## Current results on shear modulus and formation energy for crystals of three elements

So far I have finished 12 crystals of three elements. The table shows their shear modulus and formation energy, all calculated with PET-OMat-S in UPET 0.3.1.

| crystal | structure | shear modulus (GPa) | formation energy (eV/atom) |
|---|---|---|---|
| Si14GeC | P3m1 | 57 | 0.1383 |
| Cu3Ag3Sn2 | Pmm2 | 17 | 0.0547 |
| NbW2Mo2 | Fmm2 | 106 | −0.0364 |
| Fe5SnN6 | C2/m | 68 | 0.3605 |
| CoNi3H4 | Pm-3m | 58 | −0.0121 |
| Fe2CoGe | F-43m | 84 | −0.1659 |
| GdGa2Ni | Cmmm | 46 | −0.6290 |
| Ca5SeS4 | C2/m | 37 | −2.1269 |
| AlGa2As3 | Pm | 39 | −0.3803 |
| V2Se8I | I422 | 6 | −0.4361 |
| MnFeRh2 | Heusler | 83 | −0.1049 |
| Al3GaH12 | R-3m | 30 | 0.0371 |

Knowing the formation energy of a crystal here tells me little about its shear modulus. Among these results, V2Se8I has the lowest shear modulus (6 GPa) and NbW2Mo2 the highest shear modulus (106 GPa).